Results for crystals that contain lead: elastic constant C13, bulk modulus and volume per atom

Calculated values of elastic constant C13, bulk modulus and volume per atom follow for 10 crystals that contain lead. Method: MACE-MPA-0. Program: MACE 0.3.16.

| crystal | structure | C13 (GPa) | bulk modulus (GPa) | volume per atom (Å³) |
|---|---|---|---|---|
| Rb6PbO5 | I4mm | 19.6 | 32.18 | 22.462 |
| Mn2AlGaPb2 | P4mm | 24.7 | 36.32 | 20.019 |
| Si3Pb3N8 | P-6 | 27.7 | 65.05 | 14.442 |
| CdPb3Te4 | R-3m | 30.2 | 40.09 | 33.594 |
| ZrPbSeO2 | P4/mmm | 35.2 | 100.95 | 19.756 |
| CdPbSeS | R3m | 35.8 | 49.46 | 25.189 |
| Si3Ge4Pb | P-4m2 | 43.7 | 57.06 | 23.873 |
| NbSnPb2O6 | P4/mmm | 81.4 | 132.89 | 14.027 |
| Ru4Si3Pb | R3 | 92.5 | 151.67 | 14.999 |
| Co6PbSb | P4/mmm | 142.1 | 161.85 | 13.267 |

The tendency is for the bulk modulus to be higher in crystals whose elastic constant C13 is higher. Not every pair follows the tendency. CdPbSeS has a higher elastic constant C13 than Si3Pb3N8 (35.8 GPa and 27.7 GPa), but its bulk modulus is lower (49.46 GPa and 65.05 GPa). Si3Ge4Pb and ZrPbSeO2 give one more counter-example. With the higher elastic constant C13 of the two, 43.7 GPa against 35.2 GPa, Si3Ge4Pb still has the lower bulk modulus: 57.06 GPa against 100.95 GPa. The lowest elastic constant C13 is that of Rb6PbO5, 19.6 GPa. The highest is that of Co6PbSb, 142.1 GPa.